Crystals of space group P4/nmm: lattice parameter a and band gap

This entry lists 7 crystals of space group P4/nmm together with their lattice parameter a and band gap, which I obtained from RPBE+D3 calculations in VASP.

```
crystal	a (Å)	band gap (eV)
LiSnP	3.82	0.0
MgSnP	3.92	0.0
BiClO	3.95	2.6
BiBrO	3.99	2.2
BiIO	4.06	1.5
LiMgBi	4.39	0.0
SrSnP	4.41	0.0
```

- I see no clear relation between the lattice parameter a and the band gap in this table.
- The lattice parameter a ranges from 3.82 Å for LiSnP to 4.41 Å for SrSnP.
- The lattice parameter a grows steadily along BiClO 3.95 Å, BiBrO 3.99 Å, BiIO 4.06 Å.